Volume per atom and density computed for crystals of space group P3m1

This file covers 13 crystals of space group P3m1. Their volume per atom and density are results of calculations with rev-vdW-DF2 in VASP 6.6.1, not measured values.

```
crystal      volume per atom (Å³)  density (g/cm³)
SnPb3I8                     41.97            5.788
In4TeSe2S                   30.74            5.246
AlAgSb2Te5                  28.82            6.508
GaGe2SbTe5                  28.39            6.334
NbMoTe3Se                   24.75            7.274
ScGe2SbSe5                  24.12            5.406
HfPd4Te5Se5                 23.29            7.782
Hf2TiSe3S3                  22.38            6.085
WPbSeS3                     21.77            7.199
ZrTi2Se3S3                  21.17            4.532
Nb2TeS3                     20.96            5.407
Ta4MoN4Cl4                  16.73            7.770
MgHfGe2O5                   15.18            5.204
```

- These data do not suggest a clear dependence of the density on the volume per atom.
- Density equals the mean atomic mass divided by the volume per atom. With the mass in u and the volume in Å³, multiplying by 1.6605 gives the density in g/cm³.
- HfPd4Te5Se5 shows the highest density in the set, 7.782 g/cm³, while ZrTi2Se3S3 shows the lowest, 4.532 g/cm³.